**Crystals of space group Cm: minimum direct gaps**

The table below lists the minimum direct gaps of 19 crystals of space group Cm, calculated with rSCAN in VASP. Structural relaxation was carried out separately, with r2SCAN, prior to these calculations. The mean atomic mass column is derived from the formula of each crystal, not calculated.

```
crystal	mean atomic mass (u)	minimum direct gap (eV)
Ge2BiSbTe5	124	0.33
AlGa2InAs4	73	0.60
LuAlO3	50	2.86
Al2GaBSb4	78	0.34
Al5InN6	28	3.18
MgZr2ZnO6	37	3.26
Ta2Nb4Se15	91	0.46
Sc2Ge2Te4Se	92	1.17
Mg2Zn3CdO6	38	1.68
AlGaO3	29	4.09
AlGa2InP4	51	1.51
YSc4InN6	39	0.96
ZrHf2GeO8	54	4.49
ScAlO3	24	3.50
Na3Y3Se5S	64	2.76
TaVMoO8	41	1.80
MgZn4O5	37	1.60
AlInO3	38	2.43
GaGe2SbTe5	108	0.46
```

Of all entries, ZrHf2GeO8 has the largest minimum direct gap (4.49 eV) and Ge2BiSbTe5 the smallest (0.33 eV). The minimum direct gap and the mean atomic mass tend to run in opposite directions: where the minimum direct gap is larger, the mean atomic mass is usually lower. An exception: ZrHf2GeO8 has a larger minimum direct gap than MgZn4O5 (4.49 eV and 1.60 eV), but the mean atomic mass of ZrHf2GeO8, 54 u, is higher than that of MgZn4O5, 37 u. Likewise, Na3Y3Se5S has a larger minimum direct gap than YSc4InN6, 2.76 eV against 0.96 eV, while the mean atomic mass of Na3Y3Se5S is higher than that of YSc4InN6, 64 u against 39 u. Averaged over the 3 crystals that contain antimony, the minimum direct gap is 0.38 eV, compared with 2.27 eV for the remaining crystals.